### Films with (100) faces, calculated ionisation energy and minimum direct gap

Given below: ionisation energy and minimum direct gap of 16 films with (100) faces. All values were calculated with PBEsol, using GPAW 26.7.0.

```
crystal,crystal structure,film,ionisation energy (eV),minimum direct gap (eV)
CaCdF4(100),C2/m,12.5 Å,8.034,4.342
MgSiO3(100),C2/m,10.3 Å,6.548,3.245
PbBr2(100),rutile,10.6 Å,6.503,2.632
PbBrF(100),P4/nmm,8.3 Å,6.449,3.288
CsAuBr3(100),I4/mmm,15.3 Å,6.115,0.879
CdHgS2(100),Pmn2_1,6.2 Å,5.947,1.677
CsCNO(100),Pnma,3.9 Å,5.896,4.558
Cd2SeS(100),Pmn2_1,6.3 Å,5.739,1.603
Zr3Sn2O10(100),–,"9 Å, Sn at the surface",5.643,0.821
MgHg2SeS2(100),I-4m2,4.2 Å,5.606,1.513
NaLiGa2Te4(100),I-4,6.8 Å,5.129,1.363
ZnP2(100),Pna2_1,18.4 Å,5.046,1.559
Hg5Te4S(100),Imm2,9.1 Å,5.041,0.718
NbBiTe4(100),Pmn2_1,5.7 Å,4.886,0.427
AlGa2Sb3(100),Imm2,8.7 Å,4.675,0.721
Ga3Sb2As(100),I-4m2,8.5 Å,4.595,0.443
```

Crystals with a higher ionisation energy mostly have a larger minimum direct gap as well. Counterexample: PbBr2(100) and CsCNO(100). Ionisation energy: 6.503 eV and 5.896 eV. Minimum direct gap: 2.632 eV and 4.558 eV. So PbBr2(100) has the higher ionisation energy and yet the smaller minimum direct gap. The ionisation energy of CdHgS2(100), 5.947 eV, is close to that of CsCNO(100), 5.896 eV. Their minimum direct gaps, 1.677 eV and 4.558 eV, are not.